# Calculated density of states near the Fermi level and work function of films that contain strontium

This brief covers 10 films that contain strontium. Their density of states near the Fermi level and work function, as listed in the table, were calculated with PBEsol in Quantum ESPRESSO 7.5.

| crystal | crystal structure | film | DOS within 0.2 eV of the Fermi level (states/eV per atom) | work function (eV) |
|---|---|---|---|---|
| BaSrRuO4(100) | I4mm | 3.9 Å | 0.7 | 2.6 |
| BaSr2La(010) | – | 13 Å, La at the surface | 1.6 | 2.7 |
| Sr2GaSnP2(100) | – | 9 Å, Ga at the surface | 0.3 | 3.1 |
| Sr5Si5Ge3Pb2(11-20) | – | 11 Å, Pb at the surface | 0.4 | 3.3 |
| SrCaCdPt2(010) | Imm2 | 8.8 Å | 0.5 | 3.3 |
| Sr5Si5Ge3Sn2(11-20) | – | 11 Å, Sn at the surface | 0.4 | 3.4 |
| SrNiCuAs2(100) | I-4m2 | 6.2 Å | 0.6 | 3.8 |
| BaSrRh4Ge4(010) | C2/m | 8.4 Å | 0.5 | 3.9 |
| SrAu2As2(100) | P4/nmm | 4.5 Å | 0.4 | 3.9 |
| SrNi2As2(101) | – | 8 Å, As at the surface | 0.6 | 4.4 |

Of all entries, the density of states near the Fermi level is highest for BaSr2La(010), at 1.6 states/eV per atom, and lowest for Sr2GaSnP2(100), at 0.3 states/eV per atom. Comparing work function with density of states near the Fermi level across the table reveals no clear trend. A mean density of states near the Fermi level of 0.9 states/eV per atom is found for the 3 entries that contain barium, as against 0.5 states/eV per atom for the others.